**Calculated distance to the site's neighbours and change in volume per atom of point defects in crystals that contain tungsten**

For 16 point defects in crystals that contain tungsten I have computed the distance to the site's neighbours and change in volume per atom with PET-OMat-S, using UPET 0.3.1. The results are collected in the table below.

| crystal | crystal structure | defect | mean distance to neighbours (Å) | change in volume (%) |
|---|---|---|---|---|
| Nb2W2Mo | Cm | 10% Zr | 2.850 | 0.7 |
| Al5PtW2 | P4/mmm | Ge-doped, cell of 32 atoms | 2.821 | 0.2 |
| TaW | Cmmm | 25% Fe | 2.776 | -3.6 |
| TiTaW2Mo4 | R-3m | Mn-doped, cell of 32 atoms | 2.709 | -0.7 |
| NbWSi4 | C2/m | 8.33% Ga | 2.693 | 1.2 |
| Al5CuWMo | P4/mmm | Mn-doped, cell of 32 atoms | 2.659 | -1.0 |
| WMoSi4 | Imma | Ga-doped, cell of 36 atoms | 2.657 | 0.5 |
| W3MoSi8 | C2/m | Ga-doped, cell of 36 atoms | 2.657 | 0.5 |
| TaWMo3P5 | P3m1 | 20% Se | 2.650 | 2.8 |
| WSi2 | I4/mmm | 20% V | 2.587 | -1.0 |
| TaWMo2N4 | P-6m2 | Sn-doped, cell of 32 atoms | 2.391 | 2.6 |
| ZrWC | P3m1 | Hf-doped, cell of 27 atoms | 2.257 | -0.3 |
| Nb2W2CN3 | Pm | Ti-doped, cell of 24 atoms | 2.226 | -0.4 |
| NiWP | P-62m | C-doped, cell of 27 atoms | 2.047 | -1.9 |
| ZnWO4 | P2/c | Ta-doped, cell of 24 atoms | 2.028 | 0.3 |
| WO3 | P4/nmm | 12.5% Fe | 1.964 | 0.9 |

The change in volume per atom gives little indication of the distance to the site's neighbours here. The two do not appear to be related in any clear way. The mean distance to the site's neighbours is 2.653 Å for the 7 crystals that contain molybdenum and 2.378 Å for all the others. The largest distance to the site's neighbours in the table belongs to Nb2W2Mo with 10% Zr and the smallest to WO3 with 12.5% Fe.